Lattice parameter c and lattice parameter b of crystals of space group Cmm2 that contain nitrogen

This entry lists 6 crystals of space group Cmm2 that contain nitrogen together with their lattice parameter c and lattice parameter b, which I obtained from PBE+D3(BJ) calculations in GPAW.

<table>
<tr><th>crystal</th><th>c (Å)</th><th>b (Å)</th></tr>
<tr><td>ZrTi3N4Cl4</td><td>7.8215</td><td>7.950</td></tr>
<tr><td>B2PN</td><td>5.0331</td><td>7.048</td></tr>
<tr><td>B2AsN</td><td>5.1903</td><td>7.233</td></tr>
<tr><td>Ti3SnN4Cl4</td><td>7.8459</td><td>7.936</td></tr>
<tr><td>B2SbN</td><td>5.6673</td><td>7.161</td></tr>
<tr><td>HfTi3N4Cl4</td><td>7.8085</td><td>7.972</td></tr>
</table>

On the whole, the lattice parameter b is larger where the lattice parameter c is larger. Ti3SnN4Cl4 does not fit this: its lattice parameter c is larger than that of HfTi3N4Cl4 (7.8459 Å against 7.8085 Å), yet its lattice parameter b is smaller (7.936 Å against 7.972 Å). Along B2PN 7.048 Å, B2AsN 7.233 Å, B2SbN 7.161 Å I see no steady trend in the lattice parameter b.